## Substitution energy and gap between filled and empty levels of point defects in crystals that contain potassium

Here we look at 8 point defects in crystals that contain potassium. For each one, the substitution energy and gap between filled and empty levels were computed with PBE, using the unnamed code, and the results are collected in the table.

```json
[
  {"crystal": "KSbSe2", "crystal structure": "P2/c", "defect": "Te-doped, cell of 32 atoms", "substitution energy (eV)": 0.471, "gap between filled and empty levels (eV)": 1.1},
  {"crystal": "KZnF3", "crystal structure": "cubic perovskite", "defect": "Cd-doped, cell of 40 atoms", "substitution energy (eV)": 0.692, "gap between filled and empty levels (eV)": 3.6},
  {"crystal": "KAlF4", "crystal structure": "I-4m2", "defect": "Cs-doped, cell of 48 atoms", "substitution energy (eV)": -0.008, "gap between filled and empty levels (eV)": 6.4},
  {"crystal": "KBiTe2", "crystal structure": "R-3m", "defect": "As-doped, −0.8% biaxial strain in the (0001) plane, cell of 28 atoms", "substitution energy (eV)": 1.647, "gap between filled and empty levels (eV)": 0.0},
  {"crystal": "KNbO3", "crystal structure": "P4mm", "defect": "Cl-doped, cell of 40 atoms", "substitution energy (eV)": 2.391, "gap between filled and empty levels (eV)": 0.0},
  {"crystal": "KBa4Sb3O", "crystal structure": "Fmmm", "defect": "Sr-doped, cell of 36 atoms", "substitution energy (eV)": 0.099, "gap between filled and empty levels (eV)": 1.0},
  {"crystal": "KCaCO3F", "crystal structure": "P-6m2", "defect": "Rb-doped, cell of 28 atoms", "substitution energy (eV)": 0.154, "gap between filled and empty levels (eV)": 4.4},
  {"crystal": "KBa2AsBr2", "crystal structure": "P-6m2", "defect": "Ca-doped, cell of 24 atoms", "substitution energy (eV)": 0.380, "gap between filled and empty levels (eV)": 1.1}
]
```

Splitting the table helps here. Crystals that contain fluorine, 3 in all, average 4.8 eV in gap between filled and empty levels, and the rest average 0.6 eV. A crystal with a higher substitution energy will, more often than not, have a smaller gap between filled and empty levels. Cd-doped KZnF3 and Sr-doped KBa4Sb3O run against this tendency. Cd-doped KZnF3 has the higher substitution energy of the two (0.692 eV and 0.099 eV), while its gap between filled and empty levels is larger (3.6 eV and 1.0 eV).